The following 11 crystals that contain molybdenum were calculated with PW91 in VASP, and the table gives their density of states near the Fermi level and Fermi velocity. Structures were taken from a prior relaxation with PBE.

```
crystal,structure,DOS within 0.2 eV of the Fermi level (states/eV per atom),mean Fermi velocity (×10⁵ m/s)
Ti3Mo,Fm-3m,2.1,2.907
ScNbVMo,Pm,1.3,2.840
TiNiWMo,F-43m,1.3,2.584
NbNiWMo,F-43m,1.2,2.588
TaNiWMo,F-43m,1.2,2.750
AlNiWMo,F-43m,0.8,3.041
WMo,Cmmm,0.6,7.638
WMoC,R3m,0.5,5.669
WMoN2,P-3m1,0.4,7.278
MoP,WC type,0.4,6.001
TiMoC2,R-3m,0.3,5.111
```

In general, the density of states near the Fermi level is lower where the Fermi velocity is higher. The relation is a tendency, not a rule. A counterexample is WMo against TiMoC2: its Fermi velocity is higher (7.638 ×10⁵ m/s against 5.111 ×10⁵ m/s), but its density of states near the Fermi level of 0.6 states/eV per atom is higher than the 0.3 states/eV per atom of TiMoC2. At the upper end of the density of states near the Fermi level range is Ti3Mo with 2.1 states/eV per atom. At the lower end is TiMoC2 with 0.3 states/eV per atom.